### Calculated mean nearest-neighbour distance, density and formation energy across crystals that contain titanium

Below are 12 crystals that contain titanium. For each one the table gives the mean nearest-neighbour distance, density and formation energy, as calculated with r2SCAN in VASP.

```
crystal      structure  mean nearest-neighbour distance (Å)  density (g/cm³)  formation energy (eV/atom)
Ti4Pb2ClO9F         Cm                                2.013             5.75                     −2.8556
ZrHfTiO6          Imm2                                2.122             7.40                     −3.5349
BaTi2PbO6         Pmm2                                2.045             6.88                     −2.9981
TiVGe2            Pmmm                                2.575             6.71                     −0.2829
Ti4ZnPbC2        P-6m2                                2.332             6.91                     −0.6742
Ti2TaNbO8         Pmmm                                1.997             6.14                     −3.1245
HfTiO4          I4_1md                                1.973             7.03                     −3.6073
Ti3TaO8           Pmmm                                1.980             5.77                     −3.2519
Ti3AsO2          P-3m1                                2.229             5.78                     −1.8681
K2TiMoO6        P4/mmm                                2.082             4.37                     −2.5162
TiAlCo4          F-43m                                2.430             7.41                     −0.1521
Ti2Cu5AgW2        P4mm                                2.594            10.43                      0.1354
```

At the top end of the mean nearest-neighbour distance range sits Ti2Cu5AgW2 with 2.594 Å, and at the bottom end sits HfTiO4 with 1.973 Å. A larger mean nearest-neighbour distance mostly comes with a higher formation energy in this table, though not in every case. Counterexample: ZrHfTiO6, mean nearest-neighbour distance 2.122 Å, formation energy −3.5349 eV/atom, against Ti4Pb2ClO9F, mean nearest-neighbour distance 2.013 Å, formation energy −2.8556 eV/atom. The mean nearest-neighbour distance is larger for ZrHfTiO6, the formation energy lower.

These calculations do not tell us whether all of these crystals can actually be made, and some of them exist only on paper.